Table of maximum zone-centre phonon frequency without LO shift, formation energy, mean nearest-neighbour distance and minimum optical phonon frequency for crystals of space group Cm

Below are the maximum zone-centre phonon frequency without LO shift, formation energy, mean nearest-neighbour distance and minimum optical phonon frequency of 6 crystals of space group Cm. All values come from PET-OMat-S calculations run in UPET 0.3.1.

```
crystal      max. phonon at Γ, no LO shift (cm⁻¹)  formation energy (eV/atom)  mean nearest-neighbour distance (Å)  min. optical phonon at Γ (cm⁻¹)
ZnCdHgS3                                   294.37                      −0.518                               2.4355                               36
GaGe2SbTe5                                 201.01                      −0.096                               2.7372                             −101
ZnCd3Te2Se2                                188.81                      −0.533                               2.6484                               31
Si5Ge4PbC2                                 727.01                       0.316                               2.1498                               69
Ge6Te5Se                                   184.89                      −0.121                               2.7900                               34
Si4Ge5Pb                                   445.00                       0.113                               2.4455                               39
```

The highest formation energy in the table belongs to Si5Ge4PbC2 (0.316 eV/atom), and the lowest to ZnCd3Te2Se2 (−0.533 eV/atom). On the whole, the formation energy goes up with the maximum zone-centre phonon frequency without LO shift: where the maximum zone-centre phonon frequency without LO shift is higher, the formation energy is mostly higher too. The trend does not hold for ZnCdHgS3 and GaGe2SbTe5. The maximum zone-centre phonon frequency without LO shift is 294.37 cm⁻¹ for ZnCdHgS3 and 201.01 cm⁻¹ for GaGe2SbTe5, while the formation energy is −0.518 eV/atom for ZnCdHgS3, which is lower than the −0.096 eV/atom of GaGe2SbTe5. A negative entry in the phonon frequencies above marks an imaginary frequency. Where one appears, the structure is not stable as given. Keep in mind that these calculations say nothing about whether each crystal can actually be made. Some are known only on paper.